The table below lists the calculated band gaps of 8 crystals of space group Fm-3m, obtained with r2SCAN0 in VASP 6.6.1. We used crystal structures relaxed earlier with PBE. The mean atomic mass is included for reference. It follows from the formula and is not an outcome of the calculations.

```
crystal    mean atomic mass (u)  band gap (eV)
Sr6BiSbN2                 88.45           1.91
Tl2SnCl6                  82.24           4.74
Cs2SnCl6                  66.36           4.97
Ca6SnPbO2                 59.84           1.15
Rb2SnCl6                  55.82           4.84
Ba2ZrTiO6                 50.97           4.85
Sr2ZrTiO6                 41.03           5.02
Ca2ZrTiO6                 31.52           5.10
```

Of all entries, Ca2ZrTiO6 shows the largest band gap, 5.10 eV, and Ca6SnPbO2 the smallest, 1.15 eV. Looking down the table, the crystals with a higher mean atomic mass mostly show a smaller band gap.

Tl2SnCl6 does not fit this tendency: its mean atomic mass is higher than that of Ca6SnPbO2 (82.24 u against 59.84 u), yet its band gap is larger (4.74 eV against 1.15 eV). Down the group, the band gap decreases step by step: Ca2ZrTiO6 5.10 eV, Sr2ZrTiO6 5.02 eV, Ba2ZrTiO6 4.85 eV. Of the crystals in the table, 3 contain zirconium. Their mean band gap is 4.99 eV, against 3.52 eV for the others.